## Data on maximum shift of a host atom, maximum atomic spin moment and outward shift of the neighbours for point defects in crystals that contain oxygen

Calculations with LDA in Quantum ESPRESSO 7.5 give the maximum shift of a host atom, maximum atomic spin moment and outward shift of the neighbours of 12 point defects in crystals that contain oxygen, collected in the table.

```
crystal,crystal structure,defect,max. shift of a host atom (Å),max. spin moment of an atom (μB),mean outward shift of neighbours (Å)
MgO2,Pa-3,"Mg vacancy, cell of 23 atoms",0.1,0.1,0.10
LiGaO2,R-3m,"Li-on-Ga antisite, cell of 28 atoms",0.1,0.2,0.07
La2AlGaO6,C2/m,"Ga vacancy, cell of 39 atoms",0.1,0.2,0.08
BaAu2O4,I4_1/a,"Au vacancy, cell of 27 atoms",0.3,0.4,0.16
SnSiO4,Cmmm,"Si vacancy, cell of 23 atoms",0.3,0.5,0.20
HfO2,P4_2/nmc,"Hf vacancy, cell of 23 atoms",0.2,0.5,0.10
ZrO2,P4_2/nmc,"Zr vacancy, cell of 23 atoms",0.2,0.6,0.10
NaLiNb2O6,R3,"Na-on-Nb antisite (site 2 of 2), cell of 40 atoms",0.4,0.6,0.22
SiO2,P4_12_12,"Si vacancy, cell of 23 atoms",0.6,0.7,-0.25
TiVO3,R3c,"Ti-on-V antisite, cell of 40 atoms",0.1,1.1,0.00
Sr2TiMnO6,I4/m,"Ti vacancy, cell of 39 atoms",0.1,1.7,0.14
Sr2FeCoO6,Fm-3m,"Sr vacancy, cell of 39 atoms",0.1,2.3,0.05
```

Knowing the outward shift of the neighbours of a crystal in this table says little about its maximum atomic spin moment. With 2.3 μB, the Sr vacancy in Sr2FeCoO6 shows the largest maximum atomic spin moment. The Mg vacancy in MgO2 shows the smallest, with 0.1 μB.